**Band gap and maximum atomic spin moment of crystals of space group R-3**

The following table gives the band gap and maximum atomic spin moment of 7 crystals of space group R-3, as calculated with r2SCAN in the unnamed code. Structural relaxation had been carried out separately, with PBE, prior to these calculations.

```
crystal    band gap (eV)  max. spin moment of an atom (μB)
HfNiO3             2.802                             1.671
La2AlFeO6          1.738                             3.934
HfCoO3             1.428                             2.579
TiCoO3             0.976                             2.538
FeAgC2O6           0.917                             3.974
HfFeO3             0.645                             3.484
IrMo3O8            0.000                             1.081
```

The values in the table gave no indication that the band gap depended on the maximum atomic spin moment in a systematic way. Averaged over the 3 crystals that contain iron, the maximum atomic spin moment was 3.797 μB, compared with 1.967 μB for the remaining crystals.